### Films that contain indium: calculated ionisation energy, electron affinity and minimum direct gap

The table below contains 17 films that contain indium, together with their ionisation energy, electron affinity and minimum direct gap as calculated in CP2K with PBE. All calculations use crystal structures that had previously been relaxed with r2SCAN.

```
crystal            crystal structure    film  ionisation energy (eV)  electron affinity (eV)  minimum direct gap (eV)
YGaIn2N4(010)                     Cm   3.6 Å                     4.2                     2.7                      1.5
YSc2In3N6(100)                  C2/m   7.0 Å                     4.3                     3.1                      1.7
AlGa2InSb4(11-20)                R3m  11.0 Å                     4.5                     4.0                      0.6
GaInSb2(11-20)                   R3m   9.1 Å                     4.6                     3.9                      0.9
GaIn2Sb2As(11-20)               P3m1   8.8 Å                     4.6                     3.9                      0.8
AlGaIn3Sb5(11-20)                R3m   4.5 Å                     4.8                     3.7                      1.4
AlIn2SbAs2(11-20)               P3m1   8.6 Å                     4.8                     3.9                      1.1
ScAlIn2N4(010)                    Cm   6.8 Å                     4.9                     3.5                      1.4
GaIn3Te4(100)                  I-42m   4.1 Å                     4.9                     4.3                      0.7
Ga2InAs3(010)                 Cmc2_1   7.1 Å                     5.0                     3.9                      1.1
AlIn2As3(100)                  I-4m2   6.3 Å                     5.0                     4.6                      0.8
In2AsP(11-20)                    R3m   8.5 Å                     5.1                     4.0                      1.1
ScIn2N3(100)                  Cmc2_1   5.3 Å                     5.1                     4.3                      1.1
GaIn4P5(11-20)                   R3m   6.1 Å                     5.3                     4.6                      0.9
InAgSe2(110)                   I-42d   8.6 Å                     5.7                     4.5                      1.2
InAgS2(110)                    I-42d   6.3 Å                     5.8                     4.3                      1.6
In2O3(0001)                     R-3c   7.3 Å                     6.6                     5.0                      1.6
```

In most cases, the crystals with a higher ionisation energy are also those with a larger electron affinity. One exception concerns ScAlIn2N4(010) and AlGa2InSb4(11-20). The ionisation energy is higher for ScAlIn2N4(010) (4.9 eV) than for AlGa2InSb4(11-20) (4.5 eV), while the electron affinity of ScAlIn2N4(010), at 3.5 eV, is smaller than that of AlGa2InSb4(11-20), at 4.0 eV.

The tendency is also not followed by InAgS2(110) relative to AlIn2As3(100). At 5.8 eV, the ionisation energy of InAgS2(110) is higher than that of AlIn2As3(100) (5.0 eV), whereas the electron affinity of InAgS2(110), at 4.3 eV, is smaller than that of AlIn2As3(100), at 4.6 eV. Of all crystals listed, In2O3(0001) has the highest ionisation energy (6.6 eV), while YGaIn2N4(010) has the lowest (4.2 eV). Separating the 8 crystals that contain gallium from the rest gives a mean ionisation energy of 4.7 eV for the former and 5.3 eV for the latter.